### Computed density and mean nearest-neighbour distance for selected crystals of four elements

The values in the table were not taken from experiment but calculated with PET-OMAD-S in UPET 0.3.1: they gave the density and mean nearest-neighbour distance of 19 crystals of four elements. The mean atomic mass in the table was not a result of the calculations but followed directly from the formula.

| crystal | mean atomic mass (u) | density (g/cm³) | mean nearest-neighbour distance (Å) |
|---|---|---|---|
| Mg2Zn2SeS3 (P3m1) | 44.3 | 3.4 | 2.376 |
| AlGaAsP (Cm) | 50.7 | 3.9 | 2.384 |
| MgCdSeS (Pmm2) | 61.9 | 4.1 | 2.504 |
| Ca2TiSiO6 (Fm-3m) | 25.2 | 4.1 | 1.959 |
| NbSi3Ge2C2 (Cmm2) | 43.3 | 4.6 | 2.044 |
| Cs2CdPbBr6 (Fm-3m) | 106.5 | 4.9 | 3.008 |
| Si3Ge2Sn2C3 (R3m) | 50.3 | 5.0 | 2.086 |
| GaIn2SbP2 (Imm2) | 80.5 | 5.1 | 2.466 |
| YAlGa4N6 (P3m1) | 39.9 | 5.4 | 1.961 |
| YAlInAs3 (I4mm) | 75.9 | 5.8 | 2.689 |
| Li2TaVSe6 (R3) | 72.0 | 5.9 | 2.424 |
| ZnCd2HgTe4 (P-4m2) | 125.1 | 6.4 | 2.752 |
| Zn3Hg3Se5S (P3m1) | 102.1 | 6.8 | 2.494 |
| BaSrAg4As4 (I4_1/amd) | 95.6 | 7.2 | 2.795 |
| La2ZnPd2Sn (Pc) | 112.5 | 8.1 | 2.683 |
| HfAlCN (P3m1) | 57.9 | 8.7 | 2.144 |
| NbWCO (P3m1) | 76.2 | 10.1 | 2.013 |
| LiGaInPt (F-43m) | 96.6 | 10.2 | 2.736 |
| Hf2TaC2N (P-3m1) | 96.0 | 13.9 | 2.247 |

The table showed a tendency for the mean atomic mass to be higher in crystals whose mean nearest-neighbour distance was larger. For MgCdSeS compared with Hf2TaC2N, the tendency was reversed. The mean nearest-neighbour distance was 2.504 Å against 2.247 Å, while the mean atomic mass was 61.9 u against 96.0 u, so MgCdSeS had the larger mean nearest-neighbour distance and still the lower mean atomic mass. Although their mean nearest-neighbour distances were close (2.504 Å for MgCdSeS, 2.494 Å for Zn3Hg3Se5S), the mean atomic masses differed clearly: 61.9 u against 102.1 u. Of all entries, Cs2CdPbBr6 had the largest mean nearest-neighbour distance (3.008 Å) and Ca2TiSiO6 the smallest mean nearest-neighbour distance (1.959 Å).